Films with (0001) faces: surface energy and mean nearest-neighbour distance

Below are surface energy and mean nearest-neighbour distance of 11 films with (0001) faces, calculated with PET-OMAD-S using UPET.

| crystal | crystal structure | film | surface energy (J/m²) | mean nearest-neighbour distance (Å) |
|---|---|---|---|---|
| K(0001) | hcp | 11.7 Å | 0.060 | 4.6312 |
| Na3Bi(0001) | P6_3/mmc | 14.4 Å | 0.247 | 3.1555 |
| WPb2(0001) | P6_222 | 12.7 Å | 0.500 | 2.8507 |
| Ge(0001) | P6_3/mmc | 5.0 Å | 0.321 | 2.8168 |
| Pd(0001) | hcp | 13.9 Å | 1.452 | 2.7194 |
| NbGe2(0001) | P6_222 | 11.4 Å | 1.668 | 2.6262 |
| Li3Ga2(0001) | R-3m | 4.6 Å | 0.689 | 2.5720 |
| NbSi2(0001) | P6_222 | 4.4 Å | 2.106 | 2.5094 |
| MgNiO3(0001) | R-3 | 9.0 Å | 0.785 | 1.8871 |
| GeO2(0001) | P3_121 | 11.6 Å | 0.579 | 1.7427 |
| Si3N4(0001) | P6_3/m | 4.4 Å | 2.957 | 1.6675 |

On the whole, mean nearest-neighbour distance runs against surface energy: where the surface energy is higher, the mean nearest-neighbour distance tends to be smaller. The trend does not hold for NbGe2(0001) and GeO2(0001). Although the surface energy of NbGe2(0001) is higher (1.668 J/m² versus 0.579 J/m²), its mean nearest-neighbour distance is larger (2.6262 Å versus 1.7427 Å).

The tendency also fails for Pd(0001) and Li3Ga2(0001). Although Pd(0001) has the higher surface energy of the two (1.452 J/m² versus 0.689 J/m²), its mean nearest-neighbour distance is larger: 2.7194 Å against 2.5720 Å. Of all entries, K(0001) has the largest mean nearest-neighbour distance (4.6312 Å) and Si3N4(0001) the smallest (1.6675 Å).